## Surface energy, mean nearest-neighbour distance, electron affinity and band gap of films that contain selenium

Here are 16 films that contain selenium. The surface energy, mean nearest-neighbour distance, electron affinity and band gap in each row come from r2SCAN calculations run in VASP.

| crystal | crystal structure | film | surface energy (J/m²) | mean nearest-neighbour distance (Å) | electron affinity (eV) | band gap (eV) |
|---|---|---|---|---|---|---|
| MgPbSe2(11-20) | R-3m | 4.1 Å | 0.2 | 2.62 | 2.8 | 2.7 |
| ZnBeCdSe3(11-20) | P3m1 | 4.0 Å | 0.2 | 2.30 | 3.3 | 3.0 |
| ZnCd2TeSe2(11-20) | P3m1 | 4.4 Å | 0.3 | 2.52 | 3.5 | 2.4 |
| TlSe(101) | I4/mcm | 5.4 Å | 0.2 | 2.80 | 4.4 | 1.2 |
| ZnSe(10-10) | wurtzite | 10.5 Å | 0.4 | 2.40 | 3.7 | 2.2 |
| Cu2GeSe3(100) | Imm2 | 4.0 Å | 0.3 | 2.32 | 4.1 | 0.8 |
| Zn3Se2S(100) | Cmc2_1 | 5.9 Å | 0.4 | 2.36 | 3.4 | 3.0 |
| Li2Se(111) | antifluorite | 13.7 Å | 0.3 | 2.57 | 1.0 | 3.8 |
| SrMgSe2(110) | P4/mmm | 5.9 Å | 0.3 | 2.77 | 2.9 | 2.0 |
| Zn2TeSe(11-20) | P3m1 | 4.2 Å | 0.2 | 2.42 | 2.8 | 3.2 |
| Sn4PbSe5(110) | I4/mmm | 9.0 Å | 0.2 | 2.93 | 3.7 | 0.5 |
| LaCuSeO(100) | P4/nmm | 4.0 Å | 0.7 | 2.34 | 2.6 | 1.4 |
| InCuSe2(110) | I-42d | 8.2 Å | 0.4 | 2.42 | 4.3 | 0.9 |
| NaCrSe2(11-20) | R-3m | 7.3 Å | 0.7 | 2.57 | 4.2 | 0.4 |
| CdSe(110) | zinc blende | 4.3 Å | 0.3 | 2.58 | 3.7 | 2.3 |
| AlInTl2Se4(100) | I-42m | 4.0 Å | 0.2 | 2.68 | 4.5 | 1.4 |

The electron affinity ranges from 1.0 eV for Li2Se(111) up to 4.5 eV for AlInTl2Se4(100). Crystals with a larger electron affinity mostly have a smaller band gap. Compare Zn3Se2S(100) and LaCuSeO(100). The electron affinity of Zn3Se2S(100) is larger, 3.4 eV against 2.6 eV, but its band gap is larger: 3.0 eV against 1.4 eV.